# Crystals that contain arsenic: effective electron mass, density, band gap and effective hole mass

Here the effective electron mass, density, band gap and effective hole mass of 12 crystals that contain arsenic are shown. Each value was calculated in VASP, with PBE as the method. Whether all of these crystals can be made is not shown by calculations of this kind, and some of them exist only on paper.

| crystal | structure | electron mass (mₑ) | density (g/cm³) | band gap (eV) | hole mass (mₑ) |
|---|---|---|---|---|---|
| Al2SbAs | Pmn2_1 | 0.402 | 3.9 | 0.93 | 0.3 |
| MgSiAs2 | Pna2_1 | 0.393 | 3.5 | 1.38 | 0.3 |
| Al3InAs2P2 | P1 | 0.363 | 3.6 | 1.52 | 0.3 |
| As2O3 | P-3m1 | 0.302 | 5.5 | 0.82 | 0.9 |
| GaBAs2 | P-4m2 | 0.248 | 5.2 | 0.43 | 0.1 |
| Al4Sb3As | P-43m | 0.170 | 4.0 | 0.72 | 0.2 |
| Al3InAs3P | R3m | 0.092 | 3.9 | 0.90 | 0.3 |
| Al4Ga2InAs6P | Cm | 0.073 | 4.2 | 0.94 | 0.2 |
| ScAl2Ga3As6 | P31m | 0.071 | 4.3 | 0.67 | 0.3 |
| AlGa4As4P | Cm | 0.047 | 4.6 | 0.72 | 0.1 |
| Ga3AlAs4 | Pm | 0.037 | 4.7 | 0.45 | 0.1 |
| Ga6As5P | P3m1 | 0.027 | 4.9 | 0.33 | 0.1 |

For Al2SbAs, the effective electron mass is largest in the table, at 0.402 mₑ. For Ga6As5P, it is smallest, at 0.027 mₑ. A larger effective electron mass mostly goes with a larger band gap in this table, but not in every case.

Not all crystals follow the trend, as GaBAs2 and AlGa4As4P show. The effective electron mass is larger for GaBAs2 (0.248 mₑ versus 0.047 mₑ), but the band gap of GaBAs2, 0.43 eV, is smaller than that of AlGa4As4P, 0.72 eV. A further exception is found for As2O3 and Al4Ga2InAs6P. The larger effective electron mass is held by As2O3 (0.302 mₑ against 0.073 mₑ), yet its band gap is smaller: 0.82 eV compared with 0.94 eV for Al4Ga2InAs6P.